Results for crystals that contain lutetium: refractive index and volume per atom

Listed here are the refractive index and volume per atom of 6 crystals that contain lutetium, as obtained from PBE calculations run in VASP.

```
crystal     structure  long-wavelength refractive index  volume per atom (Å³)
LuScO3           P3m1                             2.167                  12.0
LuF3            P-3m1                             1.537                  13.8
La3LuCl4O4       I4mm                             2.071                  19.2
CaLu2S4        spinel                             2.233                  26.0
RbLuS2           R-3m                             2.210                  26.6
CsLuS2           R-3m                             2.253                  28.3
```

- The largest volume per atom in the table belongs to CsLuS2, at 28.3 Å³. The smallest belongs to LuScO3, at 12.0 Å³.
- There is a tendency for the volume per atom to be larger when the refractive index is higher.
- The tendency does not hold for LuScO3 and LuF3. With 2.167 against 1.537, LuScO3 has the higher refractive index, but with 12.0 Å³ against 13.8 Å³, its volume per atom is smaller.
- If we separate the 3 crystals that contain sulfur from the rest, their mean volume per atom is 27.0 Å³, against 15.0 Å³ for the rest.